Here we have 13 point defects in crystals that contain tellurium, and for each one the table lists the outward shift of the neighbours, defect formation energy and maximum shift of a host atom, which we calculated with MACE-MPA-0 in MACE.

| crystal | crystal structure | defect | mean outward shift of neighbours (Å) | defect formation energy (eV) | max. shift of a host atom (Å) |
|---|---|---|---|---|---|
| SnTe | R-3m | Sn-on-Te antisite, +0.75% biaxial strain in the (0001) plane, cell of 32 atoms | -0.084 | 1.8 | 0.1 |
| Bi2Sb2Te4SeS | – | Te vacancy (site 4 of 4), sheet, cell of 19 atoms | -0.042 | 1.0 | 0.2 |
| Al2CdTe4 | I-4 | Al-on-Cd antisite, cell of 35 atoms | -0.181 | 0.5 | 0.2 |
| SnPbTe2 | C2/m | Pb vacancy, cell of 31 atoms | -0.001 | 0.9 | 0.2 |
| Cd5Te2SeS2 | R3m | S vacancy (site 2 of 2), cell of 29 atoms | -0.172 | 2.3 | 0.9 |
| AgBiTeSe | R3m | Bi-on-Ag antisite, cell of 28 atoms | 0.063 | 0.2 | 0.1 |
| Bi2Te2Se | – | Te-on-Se antisite, sheet, cell of 35 atoms | 0.096 | 0.5 | 0.1 |
| GeBi2Te2Se2 | – | Bi vacancy (next to 3 Se and 3 Te), sheet, cell of 27 atoms | -0.039 | 1.1 | 0.6 |
| HgCdTe2 | R3m | Te-on-Cd antisite, cell of 28 atoms | 0.128 | 1.9 | 0.6 |
| PbTe | rock salt | Te-on-Pb antisite, cell of 32 atoms | -0.127 | 0.7 | 0.1 |
| GeSb2Te3S | – | Sb-on-S antisite, sheet, cell of 28 atoms | 0.122 | 0.9 | 0.3 |
| Zr2TeSeS2 | – | S vacancy (site 2 of 2), sheet, cell of 35 atoms | 0.397 | 2.6 | 0.4 |
| SiBiTe3 | – | Si-on-Bi antisite, sheet, cell of 30 atoms | -0.305 | 1.0 | 0.3 |

The defect formation energy spans from 0.2 eV for the Bi-on-Ag antisite in AgBiTeSe up to 2.6 eV for the S vacancy in Zr2TeSeS2. Now compare defect formation energy with maximum shift of a host atom: crystals with a higher defect formation energy mostly have a larger maximum shift of a host atom too.

Against the trend, the Sn-on-Te antisite in SnTe has a higher defect formation energy than the Sb-on-S antisite in GeSb2Te3S, 1.8 eV against 0.9 eV, and a maximum shift of a host atom that is smaller, 0.1 Å against 0.3 Å. Take the 4 crystals that contain sulfur. Their mean defect formation energy is 1.7 eV. For the remaining crystals it's 1.0 eV. So the defects are taken as neutral, and each energy refers to atoms being exchanged with the pure elements.